Table of ionisation energy and electron affinity for films with (11-20) faces that contain antimony

The table lists the ionisation energy and electron affinity of 9 films with (11-20) faces that contain antimony, calculated with PBE+D3 in GPAW. Before the calculations reported here, each structure was relaxed using PBE.

```
crystal            crystal structure                    film  ionisation energy (eV)  electron affinity (eV)
AlGaSbP(11-20)                   R3m                   4.1 Å                     5.4                    3.68
Al2SbAs(11-20)                   R3m                   4.2 Å                     5.2                    3.47
In3SbAsP(11-20)                 P3m1                   4.4 Å                     5.0                    3.46
AlGaSbAs(11-20)                 P3m1                   8.5 Å                     4.9                    3.75
Ga2InSbAs2(11-20)               P3m1                   8.6 Å                     4.8                    3.94
Ga2SbP(11-20)                      –  8 Å, Sb at the surface                     4.8                    3.49
AlInSbP(11-20)                  P3m1                   6.4 Å                     4.8                    4.45
InBSbP(11-20)                   P3m1                   7.9 Å                     4.7                    3.92
Ga2BiSb(11-20)                   R3m                  11.2 Å                     4.3                    4.15
```

The electron affinity is largest for AlInSbP(11-20) and smallest for In3SbAsP(11-20), at 4.45 eV and 3.46 eV respectively. Crystals with a larger electron affinity tend to have a lower ionisation energy. The trend does not hold for AlGaSbP(11-20) relative to In3SbAsP(11-20): electron affinity 3.68 eV against 3.46 eV, ionisation energy 5.4 eV against 5.0 eV. The crystal with the larger electron affinity thus has the higher ionisation energy.